Overview of the calculated surface energy, minimum direct gap, mean nearest-neighbour distance and electron affinity of films with (001) faces

Calculations with PBEsol, carried out in VASP, provided the surface energy, minimum direct gap, mean nearest-neighbour distance and electron affinity of the 11 films with (001) faces given in the table.

| crystal | crystal structure | film | surface energy (J/m²) | minimum direct gap (eV) | mean nearest-neighbour distance (Å) | electron affinity (eV) |
|---|---|---|---|---|---|---|
| SiO2(001) | rutile | 9.4 Å | 2.9 | 2.45 | 1.7203 | 4.24 |
| MgWO4(001) | P2/c | 4.9 Å | 1.0 | 4.42 | 1.8106 | 3.36 |
| KBrO4(001) | I4_1/a | 6.5 Å | 0.1 | 3.40 | 1.8316 | 4.19 |
| TeO2(001) | P4_32_12 | 11.2 Å | 0.2 | 3.02 | 1.9011 | 3.06 |
| LiF(001) | rock salt | 10.0 Å | 0.4 | 7.05 | 1.9886 | 0.72 |
| LiGaO2(001) | I4_1/amd | 4.3 Å | 1.2 | 1.30 | 1.9911 | 4.91 |
| ZrNF(001) | P2_1/c | 7.9 Å | 2.1 | 1.52 | 2.0494 | 1.48 |
| Mg4ZnO5(001) | Immm | 14.9 Å | 2.3 | 1.86 | 2.0632 | 2.78 |
| TaSeN(001) | P2_1/c | 11.2 Å | 1.3 | 0.34 | 2.1662 | 5.44 |
| InS(001) | Pnnm | 5.9 Å | 0.7 | 0.99 | 2.4310 | 4.75 |
| CaS(001) | rock salt | 14.1 Å | 0.5 | 2.26 | 2.7943 | 2.59 |

Of the crystals listed, CaS(001) has the largest mean nearest-neighbour distance (2.7943 Å) and SiO2(001) the smallest mean nearest-neighbour distance (1.7203 Å). In general, a larger mean nearest-neighbour distance is accompanied by a smaller minimum direct gap. An exception to this trend is LiF(001): its mean nearest-neighbour distance is larger than that of SiO2(001) (1.9886 Å vs 1.7203 Å), yet its minimum direct gap is larger (7.05 eV vs 2.45 eV). An additional case in which the trend is not obeyed is given by CaS(001) and LiGaO2(001). Of the two, the larger mean nearest-neighbour distance is found for CaS(001), at 2.7943 Å versus 1.9911 Å, while the minimum direct gap of CaS(001) is larger, at 2.26 eV versus 1.30 eV.